**Electron affinity, ionisation energy and minimum direct gap of films that contain oxygen**

Quantum ESPRESSO calculations at the PBE level gave the electron affinity, ionisation energy and minimum direct gap of the 9 films that contain oxygen listed here. Structure relaxation was done separately, with PBEsol.

| crystal | crystal structure | film | electron affinity (eV) | ionisation energy (eV) | minimum direct gap (eV) |
|---|---|---|---|---|---|
| HfO2(100) | P4_2/nmc | 5.3 Å | 2.081 | 4.534 | 2.457 |
| Ta2ZnO6(001) | C2 | 17.5 Å | 2.086 | 6.001 | 3.931 |
| SiGeO4(001) | P2_1/c | 7.0 Å | 4.140 | 7.127 | 2.986 |
| MgO(11-20) | P6_3/mmc | 7.0 Å | 2.248 | 5.307 | 3.059 |
| BaO(110) | rock salt | 7.8 Å | 1.128 | 2.729 | 1.767 |
| SiO2(100) | P4_32_12 | 10.1 Å | 4.447 | 6.858 | 2.412 |
| ZrHfO4(100) | Pmmn | 3.6 Å | 2.370 | 6.064 | 3.756 |
| LiAlO2(001) | P4_12_12 | 11.0 Å | 2.394 | 6.297 | 3.903 |
| MgZnO2(11-20) | – | 8 Å, Zn at the surface | 3.495 | 5.478 | 2.087 |

The electron affinity is largest for SiO2(100) (4.447 eV) and smallest for BaO(110) (1.128 eV). Where the electron affinity is larger, the ionisation energy is mostly higher as well. One exception: MgZnO2(11-20) has a larger electron affinity than ZrHfO4(100) (3.495 eV against 2.370 eV), while its ionisation energy is lower (5.478 eV against 6.064 eV).